The table lists the effective electron mass and band gap of 6 crystals that contain fluorine, calculated with r2SCAN in Quantum ESPRESSO. Mean atomic masses come from the chemical formulas, not from the calculations.

```
crystal,mean atomic mass (u),electron mass (mₑ),band gap (eV)
Rb2SiF6 (Fm-3m),34.78,0.53,8.266
KF (rock salt),29.05,0.54,6.888
BaClF (P4/nmm),63.93,0.55,6.000
K2SiF6 (Fm-3m),24.47,0.56,8.599
NaF (rock salt),20.99,0.57,7.377
LiF (rock salt),12.97,0.88,10.456
```

Crystals with a larger band gap tend to have a lower mean atomic mass. Despite a band gap of 8.266 eV, larger than the 6.888 eV of KF, Rb2SiF6 has a mean atomic mass of 34.78 u, which is higher than the 29.05 u of KF. Of all entries, LiF has the largest band gap, at 10.456 eV, and BaClF the smallest, at 6.000 eV. Down the group, the band gap falls at every step: LiF 10.456 eV, NaF 7.377 eV, KF 6.888 eV.